This table covers 12 films with (110) faces. Their ionisation energy and minimum direct gap were obtained from calculations with AM05 in SIESTA. Before these calculations, the structures had been relaxed using PBEsol.

```
crystal,crystal structure,film,ionisation energy (eV),minimum direct gap (eV)
GeO2(110),rutile,9.4 Å,7.478,1.244
LiAlH4(110),P-43m,14.2 Å,6.576,3.876
Lu2Si2O7(110),C2/m,5.3 Å,6.244,3.704
SiC(110),zinc blende,"15.4 Å, H-capped",4.951,1.569
HfNF(110),half-Heusler,16.3 Å,4.811,3.569
NaC(110),I4_1/acd,11.8 Å,4.620,3.272
SiGe(110),C2/c,"9.9 Å, H-capped",4.610,1.769
Pb3Te2Se(110),I4/mmm,12.7 Å,4.528,1.099
SnSe(110),–,"8 Å, Se at the surface",4.466,0.751
Sn2SeS(110),–,"8 Å, S at the surface",4.420,0.789
ScN(110),rock salt,9.5 Å,2.892,0.703
YScN2(110),P4/mmm,4.7 Å,2.463,0.235
```

Among the crystals listed, GeO2(110) has the highest ionisation energy, at 7.478 eV, and YScN2(110) the lowest ionisation energy, at 2.463 eV. Crystals with a larger minimum direct gap generally have a higher ionisation energy as well. HfNF(110) has a larger minimum direct gap than GeO2(110) (3.569 eV against 1.244 eV), yet its ionisation energy is lower, at 4.811 eV against 7.478 eV. Of the entries, 3 contain nitrogen. Their ionisation energy averages 3.389 eV, against 5.321 eV for the others.